### Elastic constant C12, elastic constant C11 and volume per atom across crystals with the rock-salt structure

The table lists the elastic constant C12, elastic constant C11 and volume per atom of 9 crystals with the rock-salt structure, calculated with PET-OMat-S in UPET.

```
crystal  C12 (GPa)  C11 (GPa)  volume per atom (Å³)
VCl             40      93.50                18.366
CdSe            39     107.49                23.744
LaSb            14     120.34                35.109
SnP             24     148.66                21.925
BiSe            30     162.00                28.997
LuSe            32     201.04                22.385
CaO             60     204.09                14.172
BeO            193     247.51                 6.139
MgO             93     271.92                 9.641
```

Crystals with a higher elastic constant C12 tend to have a smaller volume per atom. CdSe and SnP run against this tendency. The elastic constant C12 of CdSe is higher (39 GPa against 24 GPa), yet its volume per atom is larger (23.744 Å³ against 21.925 Å³).

Along BeO 6.139 Å³, MgO 9.641 Å³, CaO 14.172 Å³, the volume per atom rises consistently as the varying element descends its group. Among the crystals listed, LaSb has the largest volume per atom (35.109 Å³) and BeO the smallest (6.139 Å³).